The table below gives the density, band gap, shear modulus and bulk modulus for 8 crystals that contain hydrogen. All numbers come from PBEsol calculations run in SIESTA.

<table>
<tr><th>crystal</th><th>density (g/cm³)</th><th>band gap (eV)</th><th>shear modulus (GPa)</th><th>bulk modulus (GPa)</th></tr>
<tr><td>Na4LiH5 (I4/mmm)</td><td>1.4</td><td>3.5</td><td>22.98</td><td>25.8</td></tr>
<tr><td>NaLiH2 (P4/mmm)</td><td>1.2</td><td>3.5</td><td>28.72</td><td>29.2</td></tr>
<tr><td>NaLi3H4 (Pm-3m)</td><td>1.0</td><td>3.3</td><td>36.14</td><td>33.7</td></tr>
<tr><td>K2CaH4 (I4/mmm)</td><td>1.5</td><td>3.2</td><td>14.91</td><td>20.7</td></tr>
<tr><td>LiH (rock salt)</td><td>0.8</td><td>2.8</td><td>48.15</td><td>40.7</td></tr>
<tr><td>BaLiPdH3 (P6_3/mmc)</td><td>4.9</td><td>1.2</td><td>19.64</td><td>44.0</td></tr>
<tr><td>ScH2Cl (P6/mmm)</td><td>2.6</td><td>0.0</td><td>34.07</td><td>74.0</td></tr>
<tr><td>TiCrH (Amm2)</td><td>5.7</td><td>0.0</td><td>74.25</td><td>182.9</td></tr>
</table>

When the bulk modulus is higher, the band gap is usually smaller. The trend does not hold for NaLiH2 and K2CaH4. NaLiH2 has a bulk modulus of 29.2 GPa, while K2CaH4 has 20.7 GPa. However, NaLiH2 has a band gap of 3.5 eV, which is larger than the 3.2 eV of K2CaH4. A mean band gap of 3.4 eV is found for the 3 crystals that contain sodium. The remaining crystals give a mean of 1.4 eV.